For 9 crystals that contain potassium, band gap and formation energy were calculated with PBE, using Quantum ESPRESSO 7.5. The results are collected below. Unlike the other values, the mean atomic mass comes directly from the formula.

```json
[
  {"crystal": "CsK3Cl4", "structure": "R-3m", "mean atomic mass (u)": 49.00, "band gap (eV)": 4.936, "formation energy (eV/atom)": -2.00},
  {"crystal": "RbKLa2S4", "structure": "C2/m", "mean atomic mass (u)": 66.33, "band gap (eV)": 2.667, "formation energy (eV/atom)": -1.92},
  {"crystal": "KLiO", "structure": "half-Heusler", "mean atomic mass (u)": 20.68, "band gap (eV)": 2.354, "formation energy (eV/atom)": -1.04},
  {"crystal": "K2AuSb", "structure": "Cmcm", "mean atomic mass (u)": 99.23, "band gap (eV)": 0.978, "formation energy (eV/atom)": -0.52},
  {"crystal": "KCuHgI4", "structure": "P222", "mean atomic mass (u)": 115.83, "band gap (eV)": 0.914, "formation energy (eV/atom)": -0.68},
  {"crystal": "K8Sb5P", "structure": "Cm", "mean atomic mass (u)": 68.04, "band gap (eV)": 0.000, "formation energy (eV/atom)": -0.41},
  {"crystal": "KCuPbN2", "structure": "P-4m2", "mean atomic mass (u)": 67.57, "band gap (eV)": 0.000, "formation energy (eV/atom)": 0.75},
  {"crystal": "K2ScTa2O8", "structure": "P4/mmm", "mean atomic mass (u)": 47.16, "band gap (eV)": 0.000, "formation energy (eV/atom)": -2.29},
  {"crystal": "KLaCrO4", "structure": "Cmcm", "mean atomic mass (u)": 42.00, "band gap (eV)": 0.000, "formation energy (eV/atom)": -2.36}
]
```

For most crystals, the higher the formation energy, the higher the mean atomic mass. Compare KCuPbN2 and KCuHgI4. With 0.75 eV/atom, the formation energy of KCuPbN2 is higher than the −0.68 eV/atom of KCuHgI4, yet its mean atomic mass, 67.57 u, is lower than 115.83 u. No crystal in the table exceeds the formation energy of KCuPbN2, 0.75 eV/atom, and none falls below that of KLaCrO4, −2.36 eV/atom.